## Maximum zone-centre phonon frequency without LO shift, density, minimum optical phonon frequency and mean nearest-neighbour distance of crystals of three elements

Listed below are 10 crystals of three elements together with their maximum zone-centre phonon frequency without LO shift, density, minimum optical phonon frequency and mean nearest-neighbour distance. All values were obtained from MACE-MPA-0 calculations performed in MACE.

```
crystal	structure	max. phonon at Γ, no LO shift (cm⁻¹)	density (g/cm³)	min. optical phonon at Γ (cm⁻¹)	mean nearest-neighbour distance (Å)
Al2CuRh	P2/m	313.1	6.6	98	2.5608
YTaO4	P2_1	761.3	7.5	98	2.0443
ScMnCo	Amm2	284.7	6.3	88	2.5161
La4Y2O9	R3	505.5	6.2	79	2.3602
Sr2AuAs	Heusler	119.6	6.6	65	3.3254
AlIn5N6	Pmm2	650.4	6.3	64	2.0885
LiLaIn6	P4/mmm	218.1	6.8	49	3.2145
HfSi5N8	I-4	916.5	4.8	45	1.7642
Li2AgSb	Cmcm	347.5	4.9	35	2.7849
CaSO4	F-43m	1056.3	1.5	-53	1.6004
```

Across the table, the density mostly rises with the minimum optical phonon frequency, though not in every case. ScMnCo and LiLaIn6 run against the tendency: with a minimum optical phonon frequency of 88 cm⁻¹ against 49 cm⁻¹, ScMnCo has the higher minimum optical phonon frequency, whereas its density, 6.3 g/cm³ against 6.8 g/cm³, is lower.

Phonon frequencies are listed with imaginary values shown as negative numbers. Any such value means that the structure, as given, is not stable.